This table gives calculated volume per atom, density and formation energy of 13 crystals of three elements. The calculations were done with PBEsol in VASP.

```
crystal    structure  volume per atom (Å³)  density (g/cm³)  formation energy (eV/atom)
Ta3NbC2         P3m1                13.673            13.35                       −0.63
Ni2PtSn      Heusler                13.701            13.06                       −0.26
Th2InH4       I4/mcm                13.697            10.10                       −0.55
NiCu2Ag        I-4m2                12.408             9.82                        0.13
Ta2Al3Co        R-3m                14.410             9.64                       −0.40
Zn4Ni3Cu      I4/mmm                11.705             8.89                       −0.23
Co4NiGe10     I4/mmm                14.624             7.73                       −0.22
Y4BiAs3        Pm-3m                25.460             6.44                       −1.36
MgCd2Se3        Immm                21.757             6.18                       −0.72
TiAlCu          P3m1                14.430             5.31                       −0.07
K2Cd2O3       P2_1/c                18.127             4.59                       −1.16
Al5GeSn2        P3m1                22.102             4.18                        0.17
Mg3As2P4       P-43m                22.220             2.88                       −0.09
```

Most crystals with a larger volume per atom have a lower density, with some exceptions. The trend does not always hold. Ni2PtSn has a larger volume per atom than Zn4Ni3Cu (13.701 Å³ against 11.705 Å³), yet its density is higher: 13.06 g/cm³ compared with 8.89 g/cm³. The higher density of Ni2PtSn comes from the mass of its atoms. They weigh 107.79 u on average, against 62.64 u for Zn4Ni3Cu. This more than offsets the larger volume per atom of Ni2PtSn, because density is mean atomic mass over volume per atom. A further case is Y4BiAs3 against K2Cd2O3. Although Y4BiAs3 has the larger volume per atom (25.460 Å³ versus 18.127 Å³), its density is higher, at 6.44 g/cm³ compared with 4.59 g/cm³ for K2Cd2O3. Density is mean atomic mass over volume per atom. For Y4BiAs3, the mean atomic mass is 98.67 u, against 50.14 u for K2Cd2O3. This is why Y4BiAs3 is the denser of the two, even though its atoms take up more room. Averaged over the 4 crystals that contain nickel, the density is 9.88 g/cm³. For the remaining crystals it is 6.96 g/cm³.